# Calculated ionisation energy and minimum direct gap of sheets that contain sulfur

Below are the ionisation energy and minimum direct gap of 9 sheets that contain sulfur. They come from PBE+D3 calculations in CP2K. All geometries had been optimized with PBE+D3(BJ) before this work.

| crystal | form | ionisation energy (eV) | minimum direct gap (eV) |
|---|---|---|---|
| CaBiS2F | single layer | 4.927 | 0.72 |
| As2S3 | single layer | 5.535 | 2.29 |
| GaS | turned 180°, S over Ga | 6.012 | 2.12 |
| GaInS2 | 2 layers | 6.017 | 1.58 |
| Ga2SeS | single layer | 6.018 | 2.29 |
| SnSeS | 3 layers | 6.129 | 0.89 |
| SiS2 | 3 layers | 6.472 | 3.24 |
| In2S3 | 3 layers | 6.710 | 0.84 |
| SnS2 | single layer | 6.934 | 1.85 |

The ionisation energy ranges from 4.927 eV for CaBiS2F to 6.934 eV for SnS2. Here, knowing the minimum direct gap says little about the ionisation energy.